**Calculated maximum zone-centre phonon frequency without LO shift and volume per atom of crystals of space group R3m**

Collected here are the maximum zone-centre phonon frequency without LO shift and volume per atom of 12 crystals of space group R3m. None of the values is taken from experiment, since each was obtained in an LDA calculation with SIESTA.

| crystal | max. phonon at Γ, no LO shift (cm⁻¹) | volume per atom (Å³) |
|---|---|---|
| BN | 1418 | 8.439 |
| ZnSnO3 | 588 | 11.629 |
| BaPbO3 | 599 | 15.689 |
| InBSbN | 923 | 16.872 |
| ReTeS | 385 | 19.685 |
| NiPtTe2 | 241 | 20.626 |
| Zn2AsBr | 279 | 23.806 |
| SbAsTe2S | 218 | 26.033 |
| Mg2PBr | 403 | 26.411 |
| BiAs | 144 | 26.802 |
| ScBiTeSe2 | 247 | 27.009 |
| InCdBiTe | 164 | 34.811 |

Crystals with a higher maximum zone-centre phonon frequency without LO shift tend to have a smaller volume per atom, although the trend is not strict. One pair that departs from this trend is Mg2PBr and NiPtTe2. Although the maximum zone-centre phonon frequency without LO shift of Mg2PBr is higher (403 cm⁻¹ compared with 241 cm⁻¹), its volume per atom of 26.411 Å³ is larger than the 20.626 Å³ found for NiPtTe2.

Splitting the table into the 3 crystals that contain bismuth and the rest, we obtain mean volume per atom values of 29.541 Å³ and 18.799 Å³, respectively. Of all the crystals listed, InCdBiTe shows the largest volume per atom (34.811 Å³) and BN the smallest (8.439 Å³).